The following table gives calculated values for 6 crystals of space group P-3m1 that contain silver: the density of states near the Fermi level and lattice parameter a, obtained with rev-vdW-DF2 in VASP. The mean atomic mass is simply worked out from the formula, not obtained from the calculations.

```
crystal	DOS within 0.2 eV of the Fermi level (states/eV per atom)	a (Å)	mean atomic mass (u)
Co3Ni2Ag	1.2	2.56	67.01
CuAgB2C2	0.2	2.74	36.18
AgAuB2C2	0.2	2.76	58.41
NaAgB2C2	0.1	2.81	29.42
InAgB2C2	0.2	2.82	44.72
AlAg	0.3	2.93	67.43
```

In this table, the density of states near the Fermi level and the lattice parameter a show no clear relation to each other.